Table of crystals of three elements with their computed Fermi velocity and density of states near the Fermi level

Let's start with the table. It holds the Fermi velocity and density of states near the Fermi level of 11 crystals of three elements, all computed with RPBE in GPAW. We took the structures as relaxed with PBE and did not relax them again.

```json
[
  {"crystal": "TaCdSb2 (P3m1)", "mean Fermi velocity (×10⁵ m/s)": 1.6, "DOS within 0.2 eV of the Fermi level (states/eV per atom)": 0.9},
  {"crystal": "Fe2NiRu (P4/mmm)", "mean Fermi velocity (×10⁵ m/s)": 1.9, "DOS within 0.2 eV of the Fermi level (states/eV per atom)": 1.6},
  {"crystal": "ScNbNi2 (Pm)", "mean Fermi velocity (×10⁵ m/s)": 2.0, "DOS within 0.2 eV of the Fermi level (states/eV per atom)": 0.8},
  {"crystal": "Fe2PtRu (P4/mmm)", "mean Fermi velocity (×10⁵ m/s)": 2.1, "DOS within 0.2 eV of the Fermi level (states/eV per atom)": 1.5},
  {"crystal": "TaAgRu2 (Heusler)", "mean Fermi velocity (×10⁵ m/s)": 2.8, "DOS within 0.2 eV of the Fermi level (states/eV per atom)": 1.4},
  {"crystal": "MnFeNi2 (I-4m2)", "mean Fermi velocity (×10⁵ m/s)": 3.1, "DOS within 0.2 eV of the Fermi level (states/eV per atom)": 0.7},
  {"crystal": "YIrC2 (Amm2)", "mean Fermi velocity (×10⁵ m/s)": 4.0, "DOS within 0.2 eV of the Fermi level (states/eV per atom)": 0.2},
  {"crystal": "NiRuBi2 (P-3m1)", "mean Fermi velocity (×10⁵ m/s)": 5.0, "DOS within 0.2 eV of the Fermi level (states/eV per atom)": 0.7},
  {"crystal": "ZnPbTe2 (R-3m)", "mean Fermi velocity (×10⁵ m/s)": 5.6, "DOS within 0.2 eV of the Fermi level (states/eV per atom)": 0.2},
  {"crystal": "In2SbAs (P-4m2)", "mean Fermi velocity (×10⁵ m/s)": 9.7, "DOS within 0.2 eV of the Fermi level (states/eV per atom)": 0.4},
  {"crystal": "InAgSn2 (C2/m)", "mean Fermi velocity (×10⁵ m/s)": 10.4, "DOS within 0.2 eV of the Fermi level (states/eV per atom)": 0.4}
]
```

- Group the crystals into those that contain ruthenium, 4 of them, and the others. The mean density of states near the Fermi level is 1.3 states/eV per atom for the first group and 0.5 states/eV per atom for the second.
- If you sort by density of states near the Fermi level, the Fermi velocity tends to drop as you go along. It is a tendency, not a strict rule.
- Not every pair fits. For Fe2PtRu the density of states near the Fermi level is 1.5 states/eV per atom and for TaCdSb2 it is 0.9 states/eV per atom, so Fe2PtRu is ahead there. Its Fermi velocity, however, is higher: 2.1 ×10⁵ m/s for Fe2PtRu, 1.6 ×10⁵ m/s for TaCdSb2.